Calculated mean nearest-neighbour distance, maximum zone-centre phonon frequency without LO shift, bulk modulus and Fermi velocity of crystals with the Heusler structure

Calculations with PBE in the unnamed plane-wave code gave the mean nearest-neighbour distance, maximum zone-centre phonon frequency without LO shift, bulk modulus and Fermi velocity shown here for 9 crystals with the Heusler structure.

| crystal | mean nearest-neighbour distance (Å) | max. phonon at Γ, no LO shift (cm⁻¹) | bulk modulus (GPa) | mean Fermi velocity (×10⁵ m/s) |
|---|---|---|---|---|
| GdLuIn2 | 3.25 | 113.84 | 54.4 | 4.217 |
| LiZn2Ru | 2.61 | 387.62 | 108.1 | 5.042 |
| LiAl2Co | 2.54 | 479.94 | 109.3 | 5.176 |
| Ni2AgSn | 2.68 | 193.33 | 134.4 | 6.059 |
| MnNi2Sn | 2.62 | 207.79 | 140.9 | 4.511 |
| Al2CoCu | 2.53 | 315.60 | 148.4 | 5.394 |
| Al2CoPt | 2.59 | 316.36 | 174.9 | 6.499 |
| Zn2RhRu | 2.62 | 223.80 | 175.8 | 3.251 |
| TiCr2Mo | 2.61 | 304.08 | 208.9 | 4.164 |

Crystals with a larger mean nearest-neighbour distance tend to have a lower maximum zone-centre phonon frequency without LO shift. Against the trend, LiZn2Ru, although its mean nearest-neighbour distance (2.61 Å) is larger than that of Al2CoCu (2.53 Å), has a maximum zone-centre phonon frequency without LO shift of 387.62 cm⁻¹, which is higher than the 315.60 cm⁻¹ of Al2CoCu. LiZn2Ru and Zn2RhRu have nearly the same mean nearest-neighbour distance (2.61 Å and 2.62 Å), but their maximum zone-centre phonon frequency without LO shift differs clearly: 387.62 cm⁻¹ and 223.80 cm⁻¹.